**Calculated mean nearest-neighbour distance and electron affinity for sheets that contain gallium**

Let's start with the table. It has 6 sheets that contain gallium, and the mean nearest-neighbour distance and electron affinity for each come from calculations with PBE+D3 in GPAW.

| crystal | form | mean nearest-neighbour distance (Å) | electron affinity (eV) |
|---|---|---|---|
| GaTe | turned 180°, Te over a hollow | 2.571 | 3.96 |
| GaS | 2 layers | 2.362 | 3.96 |
| GaN | single layer | 1.886 | 3.43 |
| AlGaTe2 | 2 layers | 2.590 | 3.86 |
| GaSe | single layer | 2.473 | 3.92 |
| Ga2SeS | 2 layers | 2.424 | 3.92 |

Electron affinity and mean nearest-neighbour distance don't seem to be connected in any clear way for these crystals. The mean nearest-neighbour distance spans from 1.886 Å for GaN up to 2.590 Å for AlGaTe2.